Calculated maximum gap near the Fermi level and distance to the site's neighbours (method PBEsol, code VASP 6.6.1) are tabulated for 10 point defects in crystals that contain germanium.

| crystal | crystal structure | defect | max. gap near the Fermi level (eV) | mean distance to neighbours (Å) |
|---|---|---|---|---|
| Ge4SnTe5 | Cm | Bi-doped, cell of 30 atoms | 0.3 | 2.9572 |
| SiGeSn2O8 | Cmmm | Bi-doped, cell of 24 atoms | 0.6 | 2.1639 |
| Si2Ge3SnN8 | Pm | Bi-doped, cell of 28 atoms | 1.2 | 2.1609 |
| SiGe5N8 | Pm | 10% Ce | 1.4 | 2.1176 |
| Si3Ge2SnN8 | C2 | In-doped, cell of 28 atoms | 1.9 | 2.0844 |
| Ge3N4 | P6_3/m | Sb-doped, cell of 28 atoms | 1.4 | 2.0495 |
| Mg3ZnGe2O8 | R-3m | In-doped, cell of 28 atoms | 2.0 | 2.0278 |
| Mg2TiGeO6 | R3 | Ga-doped, cell of 40 atoms | 3.3 | 2.0013 |
| Si3GeO8 | Immm | Ga-doped, cell of 36 atoms | 3.6 | 1.9237 |
| Si5GeN8 | I-4 | 6.25% C | 2.2 | 1.8355 |

Bi-doped Ge4SnTe5 has the largest distance to the site's neighbours in the table (2.9572 Å), and Si5GeN8 with 6.25% C has the smallest distance to the site's neighbours (1.8355 Å). Distance to the site's neighbours and maximum gap near the Fermi level mostly move in opposite directions in this set. In-doped Si3Ge2SnN8 and Sb-doped Ge3N4 do not follow this: In-doped Si3Ge2SnN8 has the larger distance to the site's neighbours (2.0844 Å against 2.0495 Å), but its maximum gap near the Fermi level is larger (1.9 eV against 1.4 eV).